# Magnesium vacancies in crystals that contain oxygen: maximum atomic spin moment, maximum shift of a host atom, outward shift of the neighbours and maximum gap near the Fermi level

We consider here 6 magnesium vacancies in crystals that contain oxygen, whose maximum atomic spin moment, maximum shift of a host atom, outward shift of the neighbours and maximum gap near the Fermi level were computed with LDA in VASP and are listed in the table that follows.

| crystal | crystal structure | defect | max. spin moment of an atom (μB) | max. shift of a host atom (Å) | mean outward shift of neighbours (Å) | max. gap near the Fermi level (eV) |
|---|---|---|---|---|---|---|
| MgSiO3 | Pnma | Mg vacancy, cell of 39 atoms | 0.21 | 0.123 | 0.1 | 6.057 |
| Na2MgC2O6 | R-3 | Mg vacancy, cell of 43 atoms | 0.12 | 0.237 | 0.2 | 4.589 |
| MgO | P4_2/mnm | Mg vacancy, cell of 31 atoms | 0.34 | 0.334 | 0.2 | 3.344 |
| Mg2TiGeO6 | R3 | Mg vacancy (site 1 of 2), cell of 39 atoms | 0.17 | 0.147 | 0.1 | 3.219 |
| Mg2AlGa3O8 | Imm2 | Mg vacancy, cell of 27 atoms | 0.31 | 0.120 | 0.1 | 2.817 |
| MgZnO2 | P-4m2 | Mg vacancy, cell of 31 atoms | 0.24 | 0.199 | 0.2 | 2.006 |

The maximum shift of a host atom is largest for the Mg vacancy in MgO, with 0.334 Å, and smallest for the Mg vacancy in Mg2AlGa3O8, with 0.120 Å. In most cases, the crystal with the larger outward shift of the neighbours of a given pair is also the one with the larger maximum shift of a host atom.